What you see in the table are the band gap, net spin moment per atom, mean nearest-neighbour distance and surface energy of 11 films that contain oxygen, calculated with PBEsol using the unnamed plane-wave code.

| crystal | crystal structure | film | band gap (eV) | net moment per atom (μB) | mean nearest-neighbour distance (Å) | surface energy (J/m²) |
|---|---|---|---|---|---|---|
| Mg4VO5(001) | I4/m | 8.5 Å | 0.0 | 0.295 | 2.10 | 1.065 |
| Sr2FeO3(010) | Immm | 7.6 Å | 0.0 | 0.500 | 2.07 | 0.970 |
| TaVO4(010) | Cmmm | 10.0 Å | 0.0 | 0.311 | 1.94 | 0.625 |
| HfVO4(100) | P2_1 | 14.4 Å | 0.0 | 0.167 | 1.92 | 1.231 |
| NbVO4(110) | I4_1md | 7.0 Å | 0.0 | 0.216 | 1.88 | 1.021 |
| V2O3(0001) | R-3c | 9.5 Å | 0.0 | 0.517 | 1.87 | 1.893 |
| NiWO4(010) | P2/c | 11.2 Å | 0.3 | 0.333 | 1.84 | 1.142 |
| VO2(100) | rutile | 9.1 Å | 0.0 | 0.333 | 1.83 | 0.698 |
| Fe2O3(10-11) | R-3c | 5.8 Å | 0.0 | 0.792 | 1.80 | 1.684 |
| VMnO4(100) | Cmmm | 6.3 Å | 0.0 | 0.578 | 1.80 | 0.637 |
| Mn2As2O7(110) | C2/m | 5.2 Å | 1.2 | 0.909 | 1.76 | 0.531 |

The mean nearest-neighbour distance is largest for Mg4VO5(001) (2.10 Å) and smallest for Mn2As2O7(110) (1.76 Å). Roughly speaking, the crystals with the larger mean nearest-neighbour distance are the ones with the smaller net spin moment per atom, though there are exceptions. One pair that breaks the pattern is Sr2FeO3(010) and NbVO4(110). The mean nearest-neighbour distance of Sr2FeO3(010) is 2.07 Å and that of NbVO4(110) is 1.88 Å, yet the net spin moment per atom of Sr2FeO3(010), 0.500 μB, is larger than the 0.216 μB of NbVO4(110). Mg4VO5(001) and HfVO4(100) break the pattern too. Mg4VO5(001) has the larger mean nearest-neighbour distance of the two (2.10 Å against 1.92 Å), but its net spin moment per atom of 0.295 μB is larger than the 0.167 μB of HfVO4(100). NbVO4(110) and V2O3(0001) have nearly the same mean nearest-neighbour distance, 1.88 Å and 1.87 Å, but their net spin moment per atom differs clearly: 0.216 μB against 0.517 μB.